**Point defects in crystals that contain silicon compared by maximum shift of a host atom and maximum gap near the Fermi level**

Using GPAW at the PBE level, we computed the maximum shift of a host atom and maximum gap near the Fermi level of 12 point defects in crystals that contain silicon. The table collects these results.

```
crystal   crystal structure                                             defect  max. shift of a host atom (Å)  max. gap near the Fermi level (eV)
Si3Sn                    R3  Si-on-Sn antisite (site 3 of 3), cell of 24 atoms                           0.18                               0.293
Si3Ge5                 P3m1  Ge-on-Si antisite (site 2 of 3), cell of 32 atoms                           0.05                               0.301
Si10GeSn                 Cm                  Li interstitial, cell of 25 atoms                           0.10                               0.315
Si13Ge3                 R3m         Si vacancy (site 3 of 5), cell of 31 atoms                           0.88                               0.321
TiSiC2                  R3m                       Ti vacancy, cell of 27 atoms                           0.21                               0.349
Si5Ge                  P2/m                   H interstitial, cell of 25 atoms                           0.45                               0.380
Si2Ge                 I-4m2                  Si interstitial, cell of 31 atoms                           0.11                               0.555
Si                  diamond                   O interstitial, cell of 33 atoms                           0.41                               0.588
Si9Ge                    Cm  Ge-on-Si antisite (site 7 of 9), cell of 30 atoms                           0.04                               0.710
SiC                     R3m         Si vacancy (site 3 of 5), cell of 39 atoms                           0.31                               0.719
SiO2                    I-4                  Si interstitial, cell of 37 atoms                           1.32                               2.565
Si2GeN4               I-42d                Ge-on-Si antisite, cell of 28 atoms                           0.10                               2.960
```

Knowing the maximum shift of a host atom of a crystal here tells us little about its maximum gap near the Fermi level. Of the crystals in the table, the Si interstitial in SiO2 has the largest maximum shift of a host atom, 1.32 Å, and the Ge-on-Si antisite in Si9Ge has the smallest, 0.04 Å.